For this exercise, 10 crystals that contain manganese were calculated with SevenNet-0 in SevenNet, and the table gives their elastic constant C44, elastic constant C33 and bulk modulus.

```
crystal	C44 (GPa)	C33 (GPa)	bulk modulus (GPa)
Mn3CdTe4 (P-3m1)	3.5	42	34.78
MnCdTe2 (P3m1)	6.9	55	35.13
MnCd2NiS4 (P3m1)	9.1	97	50.87
CaMnS2 (R3m)	9.9	73	43.50
Ti2MnSnO6 (R3)	31.7	138	120.08
MnFeCo3Ni3 (R-3m)	39.8	197	128.51
VMnFe4 (P6_3mc)	41.7	264	155.86
MnAl4CoNi4 (P4mm)	69.0	151	143.34
MnFeCo3Ni3 (P-4m2)	69.6	139	125.78
Mn3Fe3Ni2 (P4mm)	163.8	341	265.03
```

Of the crystals in the table, Mn3Fe3Ni2 has the highest elastic constant C33, 341 GPa, and Mn3CdTe4 the lowest, 42 GPa. If we order the crystals by elastic constant C33, the bulk modulus mostly increases along the list as well. Check MnFeCo3Ni3 (R-3m) and MnAl4CoNi4 for yourself. MnFeCo3Ni3 (R-3m) has the higher elastic constant C33 (197 GPa, against 151 GPa for MnAl4CoNi4), yet its bulk modulus (128.51 GPa) is lower than that of MnAl4CoNi4 (143.34 GPa).

It is worth remembering that calculations like these do not show which of the crystals can be made. Some exist only on paper.